### Table of distance to the site's neighbours, maximum gap near the Fermi level and change in volume per atom for point defects in crystals that contain gallium

Below are distance to the site's neighbours, maximum gap near the Fermi level and change in volume per atom of 13 point defects in crystals that contain gallium, all computed with PBE using VASP.

```
crystal     crystal structure                                            defect  mean distance to neighbours (Å)  max. gap near the Fermi level (eV)  change in volume (%)
Al4GaInN6                  Cm                                           5.56% S                            2.326                                1.92                   4.0
LaGaO3                   R-3c                                           4.17% F                            2.210                                2.83                   2.6
YAl4GaN6                   Cm                        Ge-doped, cell of 24 atoms                            2.085                                1.94                   2.2
AlGa5N6                  P31m                                           16.7% C                            1.980                                2.01                   2.2
Al6GaAs7                  R3m                        Pb-doped, cell of 42 atoms                            2.791                                0.64                   2.1
Al2GaN3                P6_3mc                                           16.7% C                            2.024                                1.44                   2.0
ScAlGaInS6                 R3                        Mg-doped, cell of 40 atoms                            2.557                                1.31                   0.6
Ga4As3P                  Amm2                        Si-doped, cell of 32 atoms                            2.412                                0.45                   0.5
ScAl2GaN4                  Pm  12.5% O, +1.6% biaxial strain in the (001) plane                            2.030                                2.26                   0.3
Ga2InAsP2               I-4m2                        Ge-doped, cell of 30 atoms                            2.454                                0.46                   0.2
AlGa3As3P                  Cm                        Zn-doped, cell of 32 atoms                            2.435                                0.61                  -0.2
Ga5InN6                  P3m1                                          6.67% Si                            1.806                                0.23                  -0.3
Ga5As3P2                  R3m                        Si-doped, cell of 30 atoms                            2.395                                0.37                  -0.4
```

With 2.83 eV, LaGaO3 with 4.17% F tops the table in maximum gap near the Fermi level. At the bottom is Ga5InN6 with 6.67% Si, with 0.23 eV. Where the maximum gap near the Fermi level is larger, the change in volume per atom is usually larger too. Compared with Pb-doped Al6GaAs7, ScAl2GaN4 with 12.5% O has a larger maximum gap near the Fermi level (2.26 eV, 0.64 eV) and still a smaller change in volume per atom (0.3 %, 2.1 %). With almost equal maximum gaps near the Fermi level of 1.92 eV and 1.94 eV, Al4GaInN6 with 5.56% S and Ge-doped YAl4GaN6 still differ clearly in change in volume per atom: 4.0 % against 2.2 %.